# Density of states near the Fermi level and Fermi velocity of crystals that contain germanium

We calculate the density of states near the Fermi level and Fermi velocity of 8 crystals that contain germanium with LAK in VASP 6.6.1 and collect the values in the table below. All structures were relaxed with PBEsol before these calculations.

\begin{tabular}{lrrr}
\hline
crystal & structure & DOS within 0.2 eV of the Fermi level (states/eV per atom) & mean Fermi velocity (×10⁵ m/s) \\
\hline
GeC & NiAs type & 0.2 & 6.83 \\
Cu3Ge & P-6m2 & 0.3 & 10.36 \\
HfTiGe2 & Cmmm & 0.4 & 4.47 \\
AlPd2Ge & C222 & 0.4 & 6.30 \\
MoGeSnC & Pmm2 & 0.4 & 5.22 \\
NiMoGe & I4mm & 0.5 & 3.46 \\
CoGe & zinc blende & 0.5 & 5.43 \\
TaSiGe2 & R3m & 0.6 & 3.02 \\
\hline
\end{tabular}

The table shows a tendency for the density of states near the Fermi level to decrease as the Fermi velocity increases. CoGe breaks the pattern relative to HfTiGe2. Its Fermi velocity is higher (5.43 ×10⁵ m/s against 4.47 ×10⁵ m/s), and still its density of states near the Fermi level is higher (0.5 states/eV per atom against 0.4 states/eV per atom). Cu3Ge has the highest Fermi velocity in the table, 10.36 ×10⁵ m/s, and TaSiGe2 the lowest, 3.02 ×10⁵ m/s.